This table holds 14 films that contain cadmium. Its columns give the band gap, surface energy and ionisation energy. All values came from r2SCAN calculations in the unnamed code.

```
crystal,crystal structure,film,band gap (eV),surface energy (J/m²),ionisation energy (eV)
CdHClO(11-20),P6_3mc,7.3 Å,3.60,0.46,7.44
MgCdS2(11-20),P3m1,6.1 Å,3.05,0.56,6.43
ZnCd2S3(100),C2,12.0 Å,2.15,0.48,6.29
MgCdSe2(11-20),R3m,10.8 Å,2.35,0.45,6.19
Cd5SeS4(11-20),R3m,6.3 Å,2.09,0.47,6.05
Mg3Zn2CdO6(10-10),P31m,14.9 Å,2.08,1.29,6.01
ZnCdSe2(11-20),R3m,8.3 Å,2.04,0.34,6.01
ZnCd2Hg2S5(010),Cm,6.1 Å,1.76,0.41,5.98
CdSe(10-10),wurtzite,15.2 Å,1.45,0.33,5.96
Zn2CdHg3Se3S3(10-10),P31m,18.5 Å,1.03,0.27,5.80
CdTe(11-20),wurtzite,11.5 Å,1.93,0.24,5.63
CdHgTeS(11-20),R3m,6.5 Å,1.28,0.22,5.61
ZnCd2Hg3Te3S3(010),Cm,13.0 Å,0.85,0.20,5.53
Zn2CdTe3(100),I-4m2,6.6 Å,1.88,0.31,5.41
```

The surface energy was highest for Mg3Zn2CdO6(10-10) (1.29 J/m²) and lowest for ZnCd2Hg3Te3S3(010) (0.20 J/m²). We saw a tendency in the table. Where the ionisation energy was higher, the surface energy was mostly higher too. CdHClO(11-20) went against this. Its ionisation energy was higher than that of Mg3Zn2CdO6(10-10) (7.44 eV against 6.01 eV). Yet its surface energy was lower: 0.46 J/m² against 1.29 J/m². CdTe(11-20) and Zn2CdTe3(100) also broke the trend. The ionisation energy of CdTe(11-20) was 5.63 eV, and that of Zn2CdTe3(100) was 5.41 eV. So CdTe(11-20) had the higher ionisation energy. Even so, its surface energy of 0.24 J/m² was lower than the 0.31 J/m² of Zn2CdTe3(100). A similar ionisation energy did not mean a similar surface energy. Mg3Zn2CdO6(10-10) and ZnCd2Hg2S5(010) had ionisation energy values of 6.01 eV and 5.98 eV, but surface energy values of 1.29 J/m² and 0.41 J/m².